For 10 crystals with the rock-salt structure, the lattice parameter a, density and band gap below were calculated with r2SCAN in VASP. The column for mean atomic mass is derived from the formula alone.

```
crystal	mean atomic mass (u)	a (Å)	density (g/cm³)	band gap (eV)
NbAs	83.91	5.2654	7.6	0.0
BaS	84.70	6.4514	4.2	2.5
CaSe	59.52	5.9439	3.8	2.5
CaS	36.07	5.7055	2.6	2.8
LiH	3.97	3.9942	0.8	3.6
RbBr	82.69	6.9291	3.3	4.9
KBr	59.50	6.6085	2.7	5.1
KF	29.05	5.3152	2.6	6.9
NaF	20.99	4.5725	2.9	7.4
LiF	12.97	3.9784	2.7	10.5
```

The largest band gap belongs to LiF, the smallest to NbAs. Band gap and mean atomic mass mostly move in opposite directions here. KF runs against this: its band gap is larger than that of LiH (6.9 eV against 3.6 eV), but its mean atomic mass is higher (29.05 u against 3.97 u). Likewise, RbBr has a larger band gap than CaS (4.9 eV against 2.8 eV), while its mean atomic mass is higher: 82.69 u against 36.07 u. Series with one element replaced down its group: LiF 10.5 eV, NaF 7.4 eV, KF 6.9 eV. Each step lowers the band gap.